Maximum shift of a host atom and outward shift of the neighbours of cadmium vacancies in crystals that contain sulfur

This table covers 13 cadmium vacancies in crystals that contain sulfur. Their maximum shift of a host atom and outward shift of the neighbours were calculated in Quantum ESPRESSO 7.5 at the PBEsol level.

\begin{tabular}{lrrrr}
\hline
crystal & crystal structure & defect & max. shift of a host atom (Å) & mean outward shift of neighbours (Å) \\
\hline
CdS & rock salt & Cd vacancy, cell of 31 atoms & 0.13 & 0.13 \\
Cd6TeS5 & P3m1 & Cd vacancy (site 3 of 6), cell of 35 atoms & 0.17 & -0.07 \\
Cd5HgSeS5 & P3m1 & Cd vacancy (site 1 of 5), cell of 35 atoms & 0.18 & -0.11 \\
MnCdS2 & R3m & Cd vacancy, cell of 27 atoms & 0.20 & -0.11 \\
Cd2SeS & P3m1 & Cd vacancy (next to 3 S and 1 Se), cell of 35 atoms & 0.27 & -0.12 \\
Cd2HgS3 & P3m1 & Cd vacancy (site 1 of 4), cell of 35 atoms & 0.23 & -0.13 \\
Cd5HgS6 & P3m1 & Cd vacancy (site 3 of 5), cell of 35 atoms & 0.19 & -0.13 \\
Cd4Te2SeS & R3m & Cd vacancy (next to 1 S and 3 Se), cell of 31 atoms & 0.18 & -0.14 \\
ZnCdSeS & R3m & Cd vacancy, cell of 27 atoms & 0.22 & -0.20 \\
Cd4Se3S & P-43m & Cd vacancy, cell of 31 atoms & 0.26 & -0.21 \\
Cd3Se2S & I-4m2 & Cd vacancy (next to 4 Se), cell of 29 atoms & 0.26 & -0.26 \\
ZnCd2SeS2 & P3m1 & Cd vacancy (next to 1 S and 3 Se), cell of 23 atoms & 0.31 & -0.28 \\
Mg2Cd2Te3S & Pmm2 & Cd vacancy (next to 4 Te), cell of 31 atoms & 0.41 & -0.38 \\
\hline
\end{tabular}

Of all entries, the Cd vacancy in Mg2Cd2Te3S has the largest maximum shift of a host atom, at 0.41 Å, and the Cd vacancy in CdS the smallest, at 0.13 Å. Crystals with a larger outward shift of the neighbours tend to have a smaller maximum shift of a host atom. The Cd vacancy in Cd2SeS runs against this trend: its outward shift of the neighbours is larger than that of the Cd vacancy in ZnCdSeS (-0.12 Å against -0.20 Å), yet its maximum shift of a host atom, at 0.27 Å, is larger than the 0.22 Å of the Cd vacancy in ZnCdSeS.